For 11 crystals of space group P3m1, the minimum direct gaps were calculated with LDA, using FLEUR, and the results are collected in the table. Structural relaxation was not part of these runs. It had been done before, with PBE. No calculation enters the mean atomic mass, which follows from the composition given by each formula.

| crystal | mean atomic mass (u) | minimum direct gap (eV) |
|---|---|---|
| MgSiN2 | 20.1 | 1.544 |
| AlBP2 | 24.9 | 1.183 |
| ZnBeO2 | 26.6 | 2.117 |
| LiYSO | 36.0 | 2.335 |
| GaAlP2 | 39.7 | 1.357 |
| LiYSeO | 47.7 | 1.575 |
| Mg3HgS4 | 50.2 | 1.074 |
| AlInP2 | 50.9 | 1.256 |
| LiYTeO | 59.9 | 0.417 |
| GaAlAs2 | 61.6 | 0.406 |
| Zn3Cd5SeS7 | 66.3 | 0.434 |

As a rule, where the mean atomic mass is higher, the minimum direct gap is smaller. The tendency does not hold for LiYSeO compared with AlBP2. With 47.7 u its mean atomic mass is higher than the 24.9 u of AlBP2, while its minimum direct gap of 1.575 eV is larger than 1.183 eV. Splitting the table into the 4 crystals that contain oxygen and the rest gives mean minimum direct gap values of 1.611 eV and 1.036 eV.